Calculated values of the substitution energy and maximum gap near the Fermi level are reported for 9 point defects in crystals that contain gallium. VASP was used throughout, with PBE as the method.

<table>
<tr><th>crystal</th><th>crystal structure</th><th>defect</th><th>substitution energy (eV)</th><th>max. gap near the Fermi level (eV)</th></tr>
<tr><td>Nb3Ga3N8</td><td>Pm</td><td>Ge-doped, cell of 28 atoms</td><td>0.955</td><td>1.7</td></tr>
<tr><td>GaInO3</td><td>R32</td><td>Zn-doped, cell of 40 atoms</td><td>2.048</td><td>1.4</td></tr>
<tr><td>AlGaInN3</td><td>Cm</td><td>Si-doped, cell of 36 atoms</td><td>-1.631</td><td>1.4</td></tr>
<tr><td>Al3Ga2InAs6</td><td>Cm</td><td>C-doped, cell of 24 atoms</td><td>2.788</td><td>0.4</td></tr>
<tr><td>AlGaIn2P4</td><td>P3m1</td><td>Hg-doped, cell of 32 atoms</td><td>2.157</td><td>0.6</td></tr>
<tr><td>ScAlGa2N4</td><td>P-42m</td><td>Sn-doped, cell of 32 atoms</td><td>4.294</td><td>2.0</td></tr>
<tr><td>Ga4GeO8</td><td>C2/m</td><td>Si-doped, cell of 26 atoms</td><td>-0.382</td><td>1.9</td></tr>
<tr><td>Al2Ga3As5</td><td>R3m</td><td>Si-doped, cell of 30 atoms</td><td>1.482</td><td>0.5</td></tr>
<tr><td>AlGa3O6</td><td>Cm</td><td>S-doped, cell of 30 atoms</td><td>4.143</td><td>1.5</td></tr>
</table>

The substitution energy does not vary in any systematic way with the maximum gap near the Fermi level for these crystals. The defects are considered in the neutral state, with energies given for exchange of atoms with the pure elements.